### Table of mean nearest-neighbour distance and maximum zone-centre phonon frequency without LO shift for crystals that contain sulfur

This table covers 11 crystals that contain sulfur. For each, it gives the mean nearest-neighbour distance and maximum zone-centre phonon frequency without LO shift. We calculated them with PET-OMat-S in UPET.

```
crystal             mean nearest-neighbour distance (Å)  max. phonon at Γ, no LO shift (cm⁻¹)
Pb6Te3SeS2 (Pmmm)                                  3.11                                172.78
Cs4Sn3S3 (Fmm2)                                    2.99                                314.52
K4CrCuS4 (I222)                                    2.68                                325.18
PbSnS3 (R3m)                                       2.64                                314.11
Na4Zn2CS2 (P4/mmm)                                 2.57                                334.37
Nb2GeS (Imm2)                                      2.56                                340.51
La2SO2 (P-3m1)                                     2.55                                395.12
Zn3Cd2SeS4 (R3m)                                   2.42                                321.28
Nb2GaCoS2 (Pm)                                     2.35                                400.40
KSbSO2 (P4mm)                                      2.24                                525.71
NaAgH2S2 (Pccm)                                    1.82                               2611.61
```

- The mean nearest-neighbour distance and the maximum zone-centre phonon frequency without LO shift tend to move in opposite directions. A larger mean nearest-neighbour distance usually goes with a lower maximum zone-centre phonon frequency without LO shift.
- Na4Zn2CS2 and Zn3Cd2SeS4 go against this trend. Na4Zn2CS2 has the larger mean nearest-neighbour distance of the two, 2.57 Å against 2.42 Å. Yet its maximum zone-centre phonon frequency without LO shift is higher: 334.37 cm⁻¹ against 321.28 cm⁻¹.
- The lowest maximum zone-centre phonon frequency without LO shift belongs to Pb6Te3SeS2 (172.78 cm⁻¹). The highest belongs to NaAgH2S2 (2611.61 cm⁻¹).